Minimum direct gap, volume per atom and formation energy of crystals of three elements

The minimum direct gap, volume per atom and formation energy of 17 crystals of three elements were calculated with VASP at the rev-vdW-DF2 level and are collected in the table. Unlike the other columns, the mean atomic mass comes straight from the formula rather than from the calculations.

```
crystal            mean atomic mass (u)  minimum direct gap (eV)  volume per atom (Å³)  formation energy (eV/atom)
AlB7P8 (Pmm2)                        22                      0.6                16.853                        0.14
CdPTe3 (R-3)                        105                      0.5                30.070                       -0.05
Ge2Bi2Te5 (R3m)                     133                      0.3                31.837                       -0.15
Ga2PI (R3m)                          74                      0.9                28.206                       -0.24
SnPS3 (C2/m)                         49                      1.1                25.139                       -0.41
Pb8Se7S (Pmmm)                      140                      0.3                28.993                       -0.58
PtAsF (P3m1)                         96                      1.5                16.727                       -0.82
Sc2SnTe4 (I-4m2)                    103                      0.4                30.805                       -0.86
AlBN2 (R32)                          16                      1.7                11.063                       -1.02
Ba2Bi2Se5 (P-3m1)                   121                      0.4                32.036                       -1.09
PdGeO3 (C2/m)                        45                      0.9                12.517                       -1.17
SnPb5O8 (P-1)                        92                      2.4                18.187                       -1.30
GeSnO2 (Pnma)                        56                      2.4                16.554                       -1.34
Hf3Se2S4 (P3m1)                      91                      1.3                22.898                       -1.60
Li2ICl (Amm2)                        44                      3.9                24.026                       -1.63
MgSn3O4 (P4mm)                       56                      1.8                17.925                       -1.69
PbTiO3 (R3m)                         61                      2.2                12.468                       -2.54
```

On the whole, the formation energy is lower where the minimum direct gap is larger. The tendency does not hold for SnPS3 against Ba2Bi2Se5: the minimum direct gap is larger for SnPS3 (1.1 eV against 0.4 eV), whereas its formation energy is higher (-0.41 eV/atom against -1.09 eV/atom).

At the top end, AlB7P8 reaches a formation energy of 0.14 eV/atom, and at the bottom end PbTiO3 has -2.54 eV/atom. The mean formation energy is -0.14 eV/atom for the 4 crystals that contain phosphorus and -1.21 eV/atom for the others.